Calculated mean nearest-neighbour distance and Young's modulus of crystals of four elements

The table lists the mean nearest-neighbour distance and Young's modulus of 16 crystals of four elements, calculated with MACE-MPA-0 in MACE.

```json
[
  {"crystal": "ScTaIr6B", "structure": "F-43m", "mean nearest-neighbour distance (Å)": 2.24, "Young's modulus (GPa)": 380},
  {"crystal": "ScTi2FeO6", "structure": "R3", "mean nearest-neighbour distance (Å)": 1.97, "Young's modulus (GPa)": 127},
  {"crystal": "NbAlCoRh", "structure": "P4mm", "mean nearest-neighbour distance (Å)": 2.56, "Young's modulus (GPa)": 227},
  {"crystal": "Al2B4PN5", "structure": "C222", "mean nearest-neighbour distance (Å)": 1.72, "Young's modulus (GPa)": 300},
  {"crystal": "Y2GaInO6", "structure": "P-6m2", "mean nearest-neighbour distance (Å)": 2.08, "Young's modulus (GPa)": 167},
  {"crystal": "MnCrB7C", "structure": "Pm", "mean nearest-neighbour distance (Å)": 1.77, "Young's modulus (GPa)": 467},
  {"crystal": "Cs2Y2S3O", "structure": "Pm", "mean nearest-neighbour distance (Å)": 2.74, "Young's modulus (GPa)": 55},
  {"crystal": "Ga2In2GeO8", "structure": "C2/m", "mean nearest-neighbour distance (Å)": 1.90, "Young's modulus (GPa)": 146},
  {"crystal": "RbYMg4As4", "structure": "P2/m", "mean nearest-neighbour distance (Å)": 2.74, "Young's modulus (GPa)": 76},
  {"crystal": "La3Ge2N3O4", "structure": "Immm", "mean nearest-neighbour distance (Å)": 2.15, "Young's modulus (GPa)": 202},
  {"crystal": "Mg3Hg3SeS5", "structure": "P31m", "mean nearest-neighbour distance (Å)": 2.52, "Young's modulus (GPa)": 41},
  {"crystal": "PtIr3Si2Ge2", "structure": "Pm", "mean nearest-neighbour distance (Å)": 2.45, "Young's modulus (GPa)": 212},
  {"crystal": "Ta3CoW2Mo3", "structure": "R3", "mean nearest-neighbour distance (Å)": 2.73, "Young's modulus (GPa)": 242},
  {"crystal": "YBiH2O4", "structure": "Pm", "mean nearest-neighbour distance (Å)": 1.65, "Young's modulus (GPa)": 103},
  {"crystal": "ZnSiBi2O6", "structure": "R3", "mean nearest-neighbour distance (Å)": 1.96, "Young's modulus (GPa)": 70},
  {"crystal": "Hf2GeSnO8", "structure": "Cmm2", "mean nearest-neighbour distance (Å)": 1.99, "Young's modulus (GPa)": 249}
]
```

The mean nearest-neighbour distance hardly separates ZnSiBi2O6 (1.96 Å) from Hf2GeSnO8 (1.99 Å), while the Young's modulus does: 70 GPa against 249 GPa. The Young's modulus does not follow the mean nearest-neighbour distance in any clear way here.